Crystals of space group Imm2 that contain arsenic: band gaps

The band gaps in the following table were computed in VASP with rSCAN, for 7 crystals of space group Imm2 that contain arsenic. The crystal structures were relaxed beforehand with a different method, r2SCAN. The mean atomic mass column does not come from the calculations but from the chemical formula.

```
crystal      mean atomic mass (u)  band gap (eV)
Al2Ga3Sb4As                 82.51           0.63
Ga2SbAs2P                   73.67           0.00
Al3SbAsP                    51.43           1.39
Ga5As3P2                    63.53           1.41
Al2In2Sb3As                 90.48           0.00
B3SbAsP                     43.35           0.67
Ga3SbAsP                    72.80           0.63
```

On the whole, the band gap tends to be smaller where the mean atomic mass is higher. Compare Ga5As3P2 and B3SbAsP: the mean atomic mass is higher for Ga5As3P2 (63.53 u, against 43.35 u), but the band gap is larger (1.41 eV, against 0.67 eV). No uniform trend of the band gap accompanies the steps down the group in B3SbAsP 0.67 eV, Al3SbAsP 1.39 eV, Ga3SbAsP 0.63 eV.